Calculated net spin moments per atom of crystals of space group C2/m that contain oxygen

The table lists the net spin moments per atom of 11 crystals of space group C2/m that contain oxygen, calculated with PBE in SIESTA 5.4.2. The calculations start from structures that had already been relaxed with PBEsol. The mean atomic mass in the table is not a result of the calculations but follows directly from the chemical formula.

| crystal | net moment per atom (μB) | mean atomic mass (u) |
|---|---|---|
| CoNiO2 | 0.000 | 37 |
| NbV3O8 | 0.333 | 31 |
| NaFeO2 | 0.000 | 28 |
| FeAgS2O8 | 0.415 | 30 |
| Hf2TiVO8 | 0.083 | 49 |
| Ni2CuO3 | 0.062 | 38 |
| NaFeS2O8 | 0.417 | 23 |
| Li2VO2 | 0.000 | 19 |
| FeNiO2 | 0.000 | 37 |
| Li3NbV3O8 | 0.125 | 26 |
| FeAgPd2O4 | 0.243 | 55 |

No consistent pattern links the mean atomic mass to the net spin moment per atom in these data. The 3 crystals that contain nickel have a mean net spin moment per atom of 0.021 μB, compared with 0.202 μB for the others.